For 14 crystals that contain tantalum, the volume per atom and density were calculated with PBE using VASP. The results are collected in the following table.

| crystal | structure | volume per atom (Å³) | density (g/cm³) |
|---|---|---|---|
| RbLiTa2O6 | R3m | 13.18 | 6.93 |
| Ta3SbN4O4 | Cm | 13.89 | 7.82 |
| Ta2ZnSn | Pmmm | 18.18 | 12.47 |
| TaNb3P4 | P3m1 | 19.62 | 6.17 |
| BaSr2Ta3O9 | Cmmm | 13.61 | 8.13 |
| LiTaO3 | C2/m | 12.53 | 6.25 |
| Na3LiTa2Nb2O12 | Cm | 16.40 | 4.13 |
| TaAsO5 | P4/nmm | 13.25 | 6.01 |
| Zr2TaNbSi4 | Pmmm | 16.92 | 6.97 |
| ScTa2AlO8 | Imm2 | 11.38 | 6.83 |
| TaNb2WP4 | R3m | 16.46 | 8.51 |
| Ta3Ru3N4 | P4mm | 11.68 | 12.83 |
| TaW7 | Pm-3 | 16.67 | 18.27 |
| Ti2Ta2NbCo5 | P4/mmm | 13.72 | 10.23 |

TaW7 shows the highest density, 18.27 g/cm³, whereas Na3LiTa2Nb2O12 shows the lowest, 4.13 g/cm³. Comparing the volume per atom with the density across the table reveals no clear pattern. For reference, density is obtained as the mean atomic mass over the volume per atom, and multiplying by 1.6605 converts u/Å³ to g/cm³. Averaged over the 7 crystals that contain oxygen, the density is 6.59 g/cm³. For the others the average is 10.78 g/cm³. For TaNb2WP4 and TaW7 the volume per atom is 16.46 Å³ and 16.67 Å³, nearly equal, whereas the density is clearly different, 8.51 g/cm³ and 18.27 g/cm³.

Whether each of these crystals can be made is not settled by such calculations, and several exist only on paper.